**Volume per atom, formation energy and density: results for crystals of two elements**

For 9 crystals of two elements, volume per atom, formation energy and density were calculated with PBE using VASP. The results are listed below. The mean atomic mass needs no calculation. It is fixed by the formula. PBE typically overestimates volumes slightly, so the resulting densities are slightly low.

```
crystal  structure  volume per atom (Å³)  mean atomic mass (u)  formation energy (eV/atom)  density (g/cm³)
TaW5          Cmmm                  16.4                183.36                      −0.066             18.5
Ba2Pb         Pnma                  46.4                160.62                      −0.544              5.8
InAu        P4/mmm                  21.3                155.89                      −0.120             12.1
Pt2As       P4/nmm                  17.2                155.03                      −0.029             15.0
Hf3Ge        Pm-3n                  20.2                152.03                      −0.224             12.5
Ge5Pb3          Cm                  30.8                123.09                       0.239              6.6
Zr2Cd       I4/mmm                  22.4                 98.29                      −0.123              7.3
ZrGa3       I4/mmm                  17.6                 75.10                      −0.481              7.1
YGa6         Pm-3m                  30.1                 72.46                       0.446              4.0
```

Of all entries, TaW5 shows the highest density and YGa6 the lowest: 18.5 g/cm³ against 4.0 g/cm³. In most pairs of crystals, the one with the higher density has the smaller volume per atom. InAu and ZrGa3 do not fit this pattern. Density is higher for InAu (12.1 g/cm³ against 7.1 g/cm³), while its volume per atom is larger (21.3 Å³ against 17.6 Å³). InAu has the larger volume per atom, yet it is denser than ZrGa3. The reason is the mean atomic mass: 155.89 u for InAu against 75.10 u for ZrGa3.